**Computed longitudinal speed of sound, Poisson's ratio and mean nearest-neighbour distance for selected crystals of space group I4/mmm**

The values in the table were not taken from experiment but calculated with PBE in the unnamed code: they gave the longitudinal speed of sound, Poisson's ratio and mean nearest-neighbour distance of 8 crystals of space group I4/mmm. Whether all of these crystals can actually be made was not settled by the calculations, and some of them exist only on paper.

```
crystal      longitudinal speed of sound (km/s)  Poisson's ratio  mean nearest-neighbour distance (Å)
Sc3InN4                                   8.207            0.221                               2.2495
BaMnBiSb                                  3.130            0.235                               3.0934
BaMnBiP                                   3.536            0.237                               2.8895
Na2Li4MnCl8                               4.304            0.280                               2.6214
Ca                                        4.219            0.298                               3.8985
CoSi2                                     7.143            0.311                               2.3381
LiAgO                                     4.253            0.337                               1.9992
Y2InPb5                                   2.667            0.369                               3.4202
```

Crystals with a higher longitudinal speed of sound mostly had a smaller mean nearest-neighbour distance, though the tendency was not strict. One exception was Ca. Its longitudinal speed of sound of 4.219 km/s was higher than the 3.130 km/s of BaMnBiSb, but its mean nearest-neighbour distance of 3.8985 Å was larger than the 3.0934 Å of BaMnBiSb. A useful comparison was that of Ca with LiAgO. Their longitudinal speeds of sound of 4.219 km/s and 4.253 km/s were almost equal, while their mean nearest-neighbour distances of 3.8985 Å and 1.9992 Å were not. The largest mean nearest-neighbour distance in the table belonged to Ca, at 3.8985 Å, while LiAgO had the smallest mean nearest-neighbour distance, at 1.9992 Å.